Table of band gap and ionisation energy for films with (010) faces

Here we give the band gap and ionisation energy of 15 films with (010) faces. The values come from PBE+D3 calculations in CP2K 2026.2. We did not relax the structures again. They had been relaxed with PBEsol before.

| crystal | crystal structure | film | band gap (eV) | ionisation energy (eV) |
|---|---|---|---|---|
| CdAs(010) | Pbca | 7.8 Å | 0.71 | 4.461 |
| SiGe2Sn(010) | Fmm2 | 9.9 Å, H-capped | 0.60 | 4.549 |
| ZnHg2Te2S(010) | Imm2 | 8.8 Å | 0.55 | 4.625 |
| Hg6Te5Se(010) | Cm | 6.8 Å | 0.78 | 4.850 |
| KHS(010) | P2_1/m | 9.7 Å | 3.16 | 4.913 |
| Al2GaIn3N6(010) | Cm | 10.0 Å | 0.81 | 5.152 |
| Li2Ga2Se3S(010) | Cm | 9.8 Å | 1.05 | 5.457 |
| Zn2Cd2TeSe3(010) | Cm | 8.4 Å | 1.66 | 5.530 |
| InAlN2(010) | Pna2_1 | 16.6 Å | 1.42 | 5.606 |
| MgZnO2(010) | Cm | 4.9 Å | 2.12 | 5.676 |
| GaAlN2(010) | Cm | 6.3 Å | 2.38 | 5.883 |
| CsPbBr3(010) | Pnma | 4.5 Å | 3.84 | 6.263 |
| SiGeO4(010) | Pc | 10.2 Å | 3.57 | 8.038 |
| SnO2(010) | Pbca | 4.8 Å | 2.43 | 8.402 |
| BiF3(010) | Pnma | 10.8 Å | 4.58 | 8.529 |

As a rule, the band gap is larger where the ionisation energy is higher. The rule does not always hold. KHS(010) and InAlN2(010) are a counterexample. With 5.606 eV against 4.913 eV, InAlN2(010) has the higher ionisation energy. But its band gap is smaller: 1.42 eV, against 3.16 eV for KHS(010). SnO2(010) and BiF3(010) have nearly the same ionisation energy: 8.402 eV and 8.529 eV. Their band gap differs clearly, 2.43 eV against 4.58 eV. The ionisation energy averages 7.372 eV over the 3 crystals that contain oxygen. Over the other crystals it averages 5.485 eV.